Below are the distance to the site's neighbours, change in volume per atom and maximum gap near the Fermi level of 16 point defects in crystals that contain tantalum, all calculated with r2SCAN using the unnamed code.

```
crystal    crystal structure                      defect  mean distance to neighbours (Å)  change in volume (%)  max. gap near the Fermi level (eV)
TaNb2N3                   Cm                     16.7% W                            2.199                −0.358                                0.63
Ta2O5                   Pmmn                       5% Ge                            2.434                 2.981                                1.16
LiTaO3                   R3c   P-doped, cell of 40 atoms                            2.424                 4.217                                1.20
MgTaNbO6             P-42_1m  Mo-doped, cell of 36 atoms                            1.976                −0.471                                1.57
TaNO                  P2_1/c  Cl-doped, cell of 24 atoms                            2.362                 4.085                                1.94
Sr4TaAlO8               C2/m                     12.5% N                            2.065                 1.504                                2.01
Lu2TaNbO8                 P2   N-doped, cell of 24 atoms                            1.990                 0.647                                2.12
TaNbO5                    Pm   H-doped, cell of 28 atoms                            1.959                −0.533                                2.45
TaNbAl2O8               Pnc2   W-doped, cell of 48 atoms                            1.980                −0.174                                2.68
TaAlO4                  Pbcn   W-doped, cell of 48 atoms                            1.986                −0.160                                2.69
ScTaPb2O6               Amm2  Sb-doped, cell of 30 atoms                            2.018                −0.329                                2.79
LaTaO4                Cmc2_1                    6.25% Se                            2.550                 5.220                                2.80
KLiTaNbO6                 R3  Sr-doped, cell of 40 atoms                            2.758                −0.737                                2.85
GdTaO4                  C2/c                     12.5% F                            2.159                 2.057                                3.71
TaInO4                  P2/c                     6.25% H                            2.096                 0.807                                3.79
ScTaO4                  P2/c  Hf-doped, cell of 24 atoms                            2.087                 1.657                                4.49
```

Of the crystals in the table, Hf-doped ScTaO4 has the largest maximum gap near the Fermi level, at 4.49 eV, and TaNb2N3 with 16.7% W has the smallest maximum gap near the Fermi level, at 0.63 eV. Knowing the maximum gap near the Fermi level of a crystal in this set says little about its change in volume per atom. Although Sb-doped ScTaPb2O6 and LaTaO4 with 6.25% Se match closely in maximum gap near the Fermi level (2.79 eV against 2.80 eV), their change in volume per atom is clearly different (−0.329 % against 5.220 %).